Calculated distance to the site's neighbours and change in volume per atom for point defects in crystals that contain molybdenum

So what we're looking at is distance to the site's neighbours and change in volume per atom for 10 point defects in crystals that contain molybdenum, all calculated with r2SCAN+rVV10 in the unnamed code.

```
crystal	crystal structure	defect	mean distance to neighbours (Å)	change in volume (%)
WMo3Te8	P-6m2	Se-doped, cell of 36 atoms	2.5431	-0.75
PtMo3	Pm-3n	Au-doped, cell of 32 atoms	2.7970	0.30
WMoSe4	P-6m2	N-doped, cell of 24 atoms	1.9865	-1.39
MoO3	P2_1/m	16.7% F	1.9954	-0.05
MoTe2	P6_3/mmc	K-doped, cell of 24 atoms	3.1452	6.63
W3MoTe4Se4	Pm	As-doped, cell of 24 atoms	2.6070	-3.89
NbMoTe2Se2	P-6m2	Sb-doped, cell of 24 atoms	2.7723	3.49
TiMoSi	Ima2	12.5% Ta	2.9432	0.72
NbMoN2	P-6m2	W-doped, cell of 36 atoms	2.1384	0.05
VReMo2Te8	Pmm2	12.5% Br	2.6427	-1.08
```

Now compare distance to the site's neighbours with change in volume per atom: crystals with a larger distance to the site's neighbours mostly have a larger change in volume per atom too. If you compare As-doped W3MoTe4Se4 with MoO3 with 16.7% F, it goes against the trend. As-doped W3MoTe4Se4 has the larger distance to the site's neighbours (2.6070 Å against 1.9954 Å), and still its change in volume per atom (-3.89 %) is smaller than that of MoO3 with 16.7% F (-0.05 %). Among these crystals, K-doped MoTe2 has the largest distance to the site's neighbours, 3.1452 Å, while N-doped WMoSe4 has the smallest, 1.9865 Å.